In this exercise we examine 6 crystals that contain arsenic. The table reports their density of states near the Fermi level, density and formation energy, each calculated with LDA as implemented in GPAW. With LDA, calculated volumes generally fall short of measured ones by a small amount, so that densities come out slightly too high.

| crystal | structure | DOS within 0.2 eV of the Fermi level (states/eV per atom) | density (g/cm³) | formation energy (eV/atom) |
|---|---|---|---|---|
| BaFe2As2 | I4/mmm | 0.642 | 7.176 | -0.6650 |
| WAs2 | P6_222 | 0.507 | 11.801 | 0.3106 |
| AlBBiAs | P3m1 | 0.367 | 6.775 | 0.2922 |
| Cu2AsBr | R3m | 0.346 | 6.097 | -0.0528 |
| ScCuAs2 | P4/nmm | 0.281 | 6.747 | -0.7808 |
| ScAs | rock salt | 0.138 | 5.184 | -1.4659 |

The density of states near the Fermi level is highest for BaFe2As2, which reaches 0.642 states/eV per atom, and lowest for ScAs, which has 0.138 states/eV per atom. A general tendency may be observed here: the higher the density of states near the Fermi level, the higher, as a rule, the density. Consider, as a counterexample, BaFe2As2 and WAs2. The density of states near the Fermi level is 0.642 states/eV per atom for BaFe2As2 and 0.507 states/eV per atom for WAs2, whereas the density is 7.176 g/cm³ and 11.801 g/cm³, so the density of BaFe2As2 is lower despite its higher density of states near the Fermi level.